Net spin moment per atom and band gap on the k-point mesh calculated for crystals of four elements

The net spin moment per atom and band gap on the k-point mesh of 9 crystals of four elements, calculated at the r2SCAN level with VASP 6.6.1, are listed in the table. Structural relaxation was performed separately, using PBE+U, before the properties were computed. Zero stands for any gap under 0.1 eV.

```
crystal     structure  net moment per atom (μB)  gap on the k-point mesh (eV)
K3FePtO4         Cmcm                     0.000                           1.2
CoRhBO4          Pnma                     0.000                           1.0
NaVPdF6          P31c                     0.000                           0.0
Rb2Ni3PdO6       C2/m                     0.000                           1.0
Mg6MnCoO8      P4/mmm                     0.125                           0.0
MgV2C4O12          C2                     0.210                           0.6
K2FeNiF7         Imma                     0.273                           1.5
Li2CrAgF6      P2_1/c                     0.300                           2.7
LiNi3O2F6      P2_1/c                     0.584                           0.2
```

The band gap on the k-point mesh and the net spin moment per atom of the listed crystals do not appear to be correlated in any clear way. Averaged over the 4 crystals that contain fluorine, the net spin moment per atom amounts to 0.289 μB. The average over the rest of the table is 0.067 μB.